## Crystals of space group Cm: mean nearest-neighbour distance and formation energy

For 10 crystals of space group Cm, mean nearest-neighbour distance and formation energy were calculated with PET-MAD-S 1.6 using UPET. The results are listed below. The mean atomic mass needs no calculation. It is fixed by the formula.

```
crystal         mean atomic mass (u)  mean nearest-neighbour distance (Å)  formation energy (eV/atom)
Ba2Ti2N3F3                     46.94                                 2.11                       -2.44
YAl3Ga2N6                      32.78                                 1.92                       -1.25
Zn3CdSeS3                      60.46                                 2.37                       -0.93
Al3InB2N6                      25.12                                 1.66                       -0.84
Al3Ga3As4P2                    54.31                                 2.40                       -0.55
Ga4InP5                        54.86                                 2.37                       -0.48
AlGa2Cd3Sb3Te3                104.31                                 2.71                       -0.38
In4As3P                        89.38                                 2.60                       -0.38
AlGaSbAs                       73.35                                 2.52                       -0.35
Ge2SnPbAs2P2                   85.37                                 2.56                        0.08
```

Crystals with a larger mean nearest-neighbour distance mostly have a higher formation energy as well. Ba2Ti2N3F3 and Al3InB2N6 do not fit this pattern. Mean nearest-neighbour distance is larger for Ba2Ti2N3F3 (2.11 Å against 1.66 Å), while its formation energy is lower (-2.44 eV/atom against -0.84 eV/atom). Of all entries, Ge2SnPbAs2P2 shows the highest formation energy and Ba2Ti2N3F3 the lowest: 0.08 eV/atom against -2.44 eV/atom. The 3 crystals that contain nitrogen have a mean formation energy of -1.51 eV/atom. The others average -0.43 eV/atom.